# Minimum direct gap, volume per atom and formation energy of crystals of space group I4/mcm: calculated values

Please find below the minimum direct gap, volume per atom and formation energy of 15 crystals of space group I4/mcm, which I calculated with r2SCAN in VASP.

```
crystal   minimum direct gap (eV)  volume per atom (Å³)  formation energy (eV/atom)
YScO3                        3.49                12.405                      -3.696
BaZrO3                       3.73                14.881                      -3.652
ScAlO3                       3.19                 9.350                      -3.437
HfPbO3                       2.79                13.798                      -2.849
HfCdO3                       1.76                12.669                      -2.750
CdTiO3                       2.34                11.137                      -2.504
CaSnO3                       3.07                12.604                      -2.468
Cs3ZnBr5                     4.39                39.593                      -1.872
KBrF4                        3.77                17.379                      -1.792
ScTlSe2                      1.64                28.928                      -1.282
AlGaS2                       0.52                21.059                      -0.833
InTe                         0.25                33.339                      -0.386
ZnPbTe2                      0.35                28.631                      -0.379
InAgSe2                      0.31                23.831                      -0.338
AlTlH4                       0.29                11.753                       0.069
```

Crystals with a higher formation energy tend, on the whole, to have a smaller minimum direct gap. For KBrF4 and HfPbO3 the tendency is reversed. The formation energy is -1.792 eV/atom for KBrF4 and -2.849 eV/atom for HfPbO3, while the minimum direct gap is 3.77 eV and 2.79 eV, so that the minimum direct gap of KBrF4 is larger despite its higher formation energy. Of the crystals in the table, Cs3ZnBr5 has the largest minimum direct gap, at 4.39 eV, and InTe has the smallest minimum direct gap, at 0.25 eV. Averaged over the 7 crystals that contain oxygen, the minimum direct gap is 2.91 eV. For the remaining crystals it is 1.44 eV.